# Calculated elastic constant C33, formation energy, shear modulus and minimum direct gap for crystals of four elements

For 8 crystals of four elements, we calculated the elastic constant C33, formation energy, shear modulus and minimum direct gap with PBE+D3(BJ) in VASP 6.6.1, and the results are listed in the table.

```
crystal     structure  C33 (GPa)  formation energy (eV/atom)  shear modulus (GPa)  minimum direct gap (eV)
InBAsN          P-6m2       21.1                      0.5051                   25                     0.70
LiBiSO         P4/nmm       89.8                     -1.2513                   41                     1.62
LaYGeI2           R3m       34.0                     -1.4480                   16                     0.41
MgZnAsI          P3m1       33.5                     -0.5219                   11                     0.55
Mg2SiSe6S          R3       30.6                     -0.5333                   19                     0.91
LuScI2O2         P4mm       36.9                     -2.8314                   25                     2.81
HfSn3Se6S2       P3m1       33.7                     -0.6624                   22                     0.89
Zr2HfSeS5        P3m1       45.4                     -1.6176                   28                     1.00
```

A higher elastic constant C33 usually goes with a lower formation energy in this table. This is a tendency, and it has exceptions. LiBiSO and LuScI2O2 run against this: LiBiSO has the higher elastic constant C33 (89.8 GPa against 36.9 GPa), yet its formation energy is higher (-1.2513 eV/atom against -2.8314 eV/atom).